Calculations with SevenNet-0 in SevenNet gave the Poisson's ratio, Debye temperature, lattice parameter a and estimated Vickers hardness of 6 crystals of space group Pmm2 that contain arsenic, which are collected in the table below.

| crystal | Poisson's ratio | elastic Debye temperature (K) | a (Å) | estimated Vickers hardness (GPa) |
|---|---|---|---|---|
| GaB3As4 | 0.3104 | 381.48 | 3.496 | 7 |
| GaIn3As4 | 0.3104 | 209.97 | 4.291 | 3 |
| Al5InAs6 | 0.2947 | 312.30 | 4.095 | 4 |
| GaAl3As4 | 0.2878 | 330.79 | 4.055 | 5 |
| In2AsP | 0.3020 | 232.34 | 4.278 | 3 |
| Al5BAs6 | 0.2938 | 355.73 | 3.923 | 5 |

The crystal that came first in the ranking by Debye temperature came last in the ranking by lattice parameter a, and this reversal held throughout the table. The 3 crystals that contain indium had a mean lattice parameter a of 4.221 Å, compared with 3.825 Å for the others. Of the crystals in the table, GaIn3As4 had the largest lattice parameter a, at 4.291 Å, and GaB3As4 the smallest, at 3.496 Å.